### Lattice parameter b, volume per atom and band gap on the k-point mesh in a set of crystals of space group P2_12_12_1 that contain oxygen

Calculations with PBE+U, run in VASP, provide the lattice parameter b, volume per atom and band gap on the k-point mesh of the 11 crystals of space group P2_12_12_1 that contain oxygen listed below. A gap below 0.1 eV counts as zero.

```
crystal,b (Å),volume per atom (Å³),gap on the k-point mesh (eV)
CsFeBO3,7.29,16.2,3.4
CsCoBO3,7.19,15.6,2.9
CaInNiO4,6.58,13.6,1.5
MnFeAg2O3,6.65,15.5,0.7
SrLaCrO4,6.92,14.6,2.2
SrScFeO4,6.66,14.7,2.9
MnFeSiO4,6.25,11.7,2.6
CsRbMnO2,7.51,28.6,0.5
NaFe2AgO3,6.45,13.7,0.2
RbFeBO3,7.15,15.3,3.1
CsSrVO4,8.12,19.0,3.9
```

A larger lattice parameter b is usually accompanied by a larger volume per atom in this table. Not every crystal fits. SrLaCrO4 has a larger lattice parameter b than MnFeAg2O3 (6.92 Å against 6.65 Å), but a smaller volume per atom (14.6 Å³ against 15.5 Å³). The extremes of the lattice parameter b in this set are CsSrVO4, at 8.12 Å, and MnFeSiO4, at 6.25 Å, the former being the largest and the latter the smallest. For the 4 crystals that contain caesium, the lattice parameter b averages 7.53 Å. The other crystals have a mean value of 6.67 Å.